Here are 11 crystals of two elements. For each one the table gives the longitudinal speed of sound and Poisson's ratio. These are calculated values, from MACE-MPA-0 runs in MACE 0.3.16.

<table>
<tr><th>crystal</th><th>structure</th><th>longitudinal speed of sound (km/s)</th><th>Poisson's ratio</th></tr>
<tr><td>HfNb3</td><td>P2/m</td><td>4.159</td><td>0.43</td></tr>
<tr><td>LaSi6</td><td>P4/nbm</td><td>5.777</td><td>0.38</td></tr>
<tr><td>W2N</td><td>P-31m</td><td>4.861</td><td>0.36</td></tr>
<tr><td>ReW</td><td>Cmmm</td><td>4.922</td><td>0.35</td></tr>
<tr><td>Co3Ag</td><td>Cu3Au type</td><td>5.325</td><td>0.31</td></tr>
<tr><td>FeCo4</td><td>I4/mmm</td><td>5.436</td><td>0.31</td></tr>
<tr><td>Ni7Pd</td><td>Fm-3m</td><td>5.955</td><td>0.31</td></tr>
<tr><td>Co3Pd</td><td>R-3m</td><td>5.727</td><td>0.28</td></tr>
<tr><td>VS</td><td>I4_1md</td><td>7.275</td><td>0.27</td></tr>
<tr><td>TiSi2</td><td>P6_222</td><td>8.846</td><td>0.22</td></tr>
<tr><td>SiO2</td><td>rutile</td><td>11.598</td><td>0.21</td></tr>
</table>

Of all the crystals here, HfNb3 has the highest Poisson's ratio: 0.43. At the other end sits SiO2, with 0.21. On the whole, a crystal with a higher Poisson's ratio has a lower longitudinal speed of sound. This is a tendency, not a law.

Compare LaSi6 and Co3Ag. LaSi6 has the higher Poisson's ratio, 0.38 against 0.31. But its longitudinal speed of sound, 5.777 km/s, is higher than the 5.325 km/s of Co3Ag. For the 3 crystals that contain silicon, the Poisson's ratio averages 0.27. For all the others it averages 0.33.